Distance to the site's neighbours and change in volume per atom of point defects in crystals that contain aluminium

This entry lists 11 point defects in crystals that contain aluminium together with their distance to the site's neighbours and change in volume per atom, which I obtained from PET-OMAD-S+D3(BJ) calculations in UPET 0.3.1.

\begin{tabular}{lrrrr}
\hline
crystal & crystal structure & defect & mean distance to neighbours (Å) & change in volume (\%) \\
\hline
Al3BAs4 & Amm2 & Ge-doped, cell of 32 atoms & 2.507 & 2.68 \\
Sc5AlN6 & C2/m & 16.7\% C & 2.217 & 2.03 \\
Al2AsP & Cm & 8.33\% Cd & 2.524 & 1.54 \\
Al4Sb2AsP & P-42m & Mg-doped, cell of 32 atoms & 2.619 & 0.79 \\
GaAlP2 & P3m1 & 2.78\% Se & 2.489 & 0.32 \\
AlGa3Sb2As2 & Pmm2 & 25\% Ge & 2.419 & 0.28 \\
AlIn5As2N4 & Cm & Sn-doped, cell of 36 atoms & 2.180 & -0.04 \\
Al4Se3S & R3m & Ga-doped, cell of 32 atoms & 2.457 & -0.07 \\
AlInAs2 & P-4m2 & 25\% Cd, +2.4\% biaxial strain in the (001) plane & 2.590 & -0.17 \\
Al2Te3 & R3 & 6.25\% Mg & 2.776 & -0.27 \\
Al6InSb7 & R3m & 3.57\% Si & 2.442 & -0.74 \\
\hline
\end{tabular}

Knowing the change in volume per atom of a crystal in this table tells me little about its distance to the site's neighbours. The change in volume per atom ranges from -0.74 % for Al6InSb7 with 3.57% Si to 2.68 % for Ge-doped Al3BAs4.